The following table summarises the volume per atom, elastic constant C12 and Debye temperature obtained so far for 18 crystals that contain phosphorus. Every value comes from a calculation with SevenNet-l3i5, run in SevenNet 0.13.0.

| crystal | structure | volume per atom (Å³) | C12 (GPa) | elastic Debye temperature (K) |
|---|---|---|---|---|
| CdSnP2 | P-4m2 | 26.262 | 23 | 260.15 |
| In2SbP | P-4m2 | 31.359 | 24 | 210.91 |
| In2AsP | P-4m2 | 28.036 | 26 | 252.63 |
| In4Sb3P | P-4m2 | 33.951 | 26 | 178.76 |
| GaInSbP | R3m | 28.221 | 26 | 243.45 |
| AlIn3Bi2P2 | R3m | 31.173 | 31 | 153.70 |
| In5As4P | R3m | 29.015 | 35 | 229.45 |
| Ga2In3AsP4 | R3m | 24.814 | 36 | 315.60 |
| Al2GaIn2P5 | R3m | 22.902 | 37 | 364.79 |
| InP | wurtzite | 26.460 | 38 | 308.69 |
| In4AsP2N | R3m | 24.237 | 43 | 263.87 |
| TiAlP2 | P-4m2 | 21.649 | 56 | 370.96 |
| AlP | zinc blende | 20.798 | 69 | 511.77 |
| ScAlP2 | P4/mmm | 17.642 | 82 | 414.83 |
| B4P3N | P-43m | 10.176 | 101 | 967.57 |
| B4P3N | P6_3mc | 10.286 | 105 | 966.49 |
| BaTaPO2 | P4/mmm | 17.173 | 116 | 417.36 |
| ThNi2P2 | P4/nmm | 15.187 | 132 | 341.13 |

Of all the entries, ThNi2P2 shows the highest elastic constant C12, namely 132 GPa, and CdSnP2 the lowest, namely 23 GPa. Looking across the table, the volume per atom and the elastic constant C12 mostly move in opposite directions, so that a larger volume per atom usually comes with a lower elastic constant C12. The comparison between AlIn3Bi2P2 and CdSnP2 runs the other way. Although the volume per atom of AlIn3Bi2P2 is larger, at 31.173 Å³ against 26.262 Å³, its elastic constant C12 is higher, at 31 GPa against 23 GPa. For the rest of the table the mean elastic constant C12 is 86 GPa, whereas for the 10 crystals that contain indium it is 32 GPa.